The table lists the surface energy and mean nearest-neighbour distance of 10 films with (101) faces, calculated with EAM in LAMMPS 22 Jul 2025.

| crystal | crystal structure | film | surface energy (J/m²) | mean nearest-neighbour distance (Å) |
|---|---|---|---|---|
| NiMo2(101) | I4/mcm | 9.2 Å | 2.25 | 2.494 |
| Ta2Co(101) | I4/mcm | 7.6 Å | 2.27 | 2.557 |
| FeNi(101) | P4/mmm | 10.3 Å | 1.54 | 2.491 |
| Ta2Ni(101) | I4/mcm | 9.6 Å | 2.29 | 2.544 |
| CoMo2(101) | I4/mcm | 7.4 Å | 2.26 | 2.497 |
| TiMo5(101) | P4/mmm | 6.0 Å | 2.30 | 2.708 |
| Ti2Ag(101) | I4/mmm | 11.4 Å | 1.36 | 2.844 |
| Ta3WMo2(101) | P4/mmm | 12.1 Å | 2.57 | 2.753 |
| PdPt(101) | P4/mmm | 4.6 Å | 1.90 | 2.606 |
| TiAu4(101) | I4/m | 16.9 Å | 1.17 | 2.815 |

Of all entries, Ta3WMo2(101) has the highest surface energy (2.57 J/m²) and TiAu4(101) the lowest surface energy (1.17 J/m²). The surface energy does not follow the mean nearest-neighbour distance in any clear way here.